Minimum direct gap and shear modulus of crystals of two elements

This table contains 12 crystals of two elements. Their minimum direct gap and shear modulus were computed with PBEsol in VASP.

```
crystal    structure  minimum direct gap (eV)  shear modulus (GPa)
GaP             Pa-3                    0.213                58.27
CsBr        P6_3/mmc                    4.162                 2.33
ZnTe             R3m                    1.255                23.92
LiCl        wurtzite                    5.850                 7.79
BeTe     zinc blende                    3.588                40.68
Li3As       P6_3/mmc                    1.804                31.64
SiC5           P-3m1                    2.617               299.96
CO2         P4_12_12                    6.654               137.81
YSb      zinc blende                    1.349                 2.22
InCl            Cmcm                    1.044                 8.40
ZnS         P4_2/mnm                    2.237                17.02
SiS2        P4_12_12                    2.800                20.99
```

The highest shear modulus in the table is found for SiC5 (299.96 GPa), the lowest for YSb (2.22 GPa). The minimum direct gap and the shear modulus vary largely independently of each other in the table.